**Calculated formation energy, density and volume per atom of crystals of space group Pmm2**

The table lists the calculated formation energy, density and volume per atom of 13 crystals of space group Pmm2, obtained at the r2SCAN level with VASP. No calculation was needed for the mean atomic mass, which followed from each formula.

```
crystal     formation energy (eV/atom)  mean atomic mass (u)  density (g/cm³)  volume per atom (Å³)
Hf2TiMoO8                      -3.2075                 52.40             8.34                  10.4
Ca2TiSnO6                      -2.9040                 34.27             4.55                  12.5
CrFeNiPt                       -0.1695                 90.40            11.66                  12.9
BaZr2PbO6                      -3.2004                 62.30             6.99                  14.8
Ti3NbSi4                       -0.4294                 43.61             4.79                  15.1
Ti3WSi2Ge2                     -0.3165                 66.11             7.15                  15.3
NbPtIrMo5                      -0.1656                119.99            12.66                  15.7
ZrTa2WSi4                      -0.2063                 93.66             9.59                  16.2
ZrNbSiGe                       -0.4072                 71.21             6.78                  17.4
GaAl3As4                       -0.2382                 56.29             4.21                  22.2
SiSnPbC                         0.8478                 91.50             6.69                  22.7
In3SbP2                        -0.2837                 88.03             5.10                  28.6
Ga6Bi5Sb                       -0.0513                132.08             6.96                  31.5
```

Broadly, the crystals with the larger volumes per atom were also those with the higher formation energies. One exception was ZrNbSiGe compared with CrFeNiPt. Its volume per atom was larger, at 17.4 Å³ versus 12.9 Å³, but its formation energy, at -0.4072 eV/atom, was lower than the -0.1695 eV/atom of CrFeNiPt. Averaged over the 3 crystals that contain oxygen, the volume per atom came to 12.6 Å³. For the others it was 19.8 Å³. No crystal in the table exceeded the volume per atom of Ga6Bi5Sb, which came to 31.5 Å³, and none fell below the 10.4 Å³ of Hf2TiMoO8.